Summary of effective hole mass, formation energy, band gap and volume per atom for crystals of space group Pm

The effective hole mass, formation energy, band gap and volume per atom of 10 crystals of space group Pm were calculated with VASP at the PBEsol level and are collected in the table.

```
crystal        hole mass (mₑ)  formation energy (eV/atom)  band gap (eV)  volume per atom (Å³)
Mg7CdTe2Se2S4             0.5                      -1.097           1.56                 26.09
Al4GaIn5As6P4             0.1                      -0.300           0.56                 24.33
Al4GaIn3As2P6             0.2                      -0.358           0.85                 22.79
AlGa5As6                  0.1                      -0.333           0.60                 22.75
AlGaInP3                  0.2                      -0.375           1.24                 21.87
Li2SeC2SN2                1.3                      -0.280           4.03                 21.67
K2S3N2O3                  3.8                      -0.527           1.11                 20.32
Zn5HgS6                   0.4                      -0.693           1.28                 20.17
B6Sb2AsP3                 0.3                       0.010           0.40                 13.88
YAl4Ga3N8                 2.5                      -1.101           2.29                 11.63
```

Li2SeC2SN2 has the largest band gap in the table (4.03 eV), and B6Sb2AsP3 the smallest band gap (0.40 eV). The band gap generally follows the effective hole mass: where one is larger, the other is usually larger. The tendency does not hold for K2S3N2O3 against Mg7CdTe2Se2S4: the effective hole mass is larger for K2S3N2O3 (3.8 mₑ against 0.5 mₑ), whereas its band gap is smaller (1.11 eV against 1.56 eV). Of the crystals listed, 3 contain nitrogen. Their mean band gap is 2.48 eV, compared with 0.93 eV for the rest. With PBEsol, band gaps are typically smaller than those measured.